**The calculated band gaps of a set of crystals that contain sodium**

Using r2SCAN+D3(BJ) in VASP, we calculated the band gaps of 12 crystals that contain sodium, and the results are collected in the table below. The structures used here come from an earlier relaxation with PBEsol, a different method from the one used for the values. Unlike the other columns, the mean atomic mass was not calculated but simply read off the chemical formula.

```
crystal	structure	mean atomic mass (u)	band gap (eV)
NaSn2As2	R-3m	82.1	0.0
Rb3NaBr4	Pm-3m	74.9	4.6
RbNa3Br4	Pm-3m	59.3	4.5
NaSnN	P6_3mc	51.9	1.5
NaBr	rock salt	51.4	5.0
NaZnHBr2	Pmmm	49.8	2.1
Na2Li2TeSe	R3m	44.4	2.8
NaInO2	R-3m	42.5	1.3
NaGaS2	I-42d	39.2	3.2
Na3Li3ZnGa2	Cm	32.7	0.0
NaLi5Br2Cl4	C2/m	29.9	6.2
NaLi5ZnGa2	Cm	29.2	0.0
```

The mean atomic mass and the band gap show no clear relation to each other here.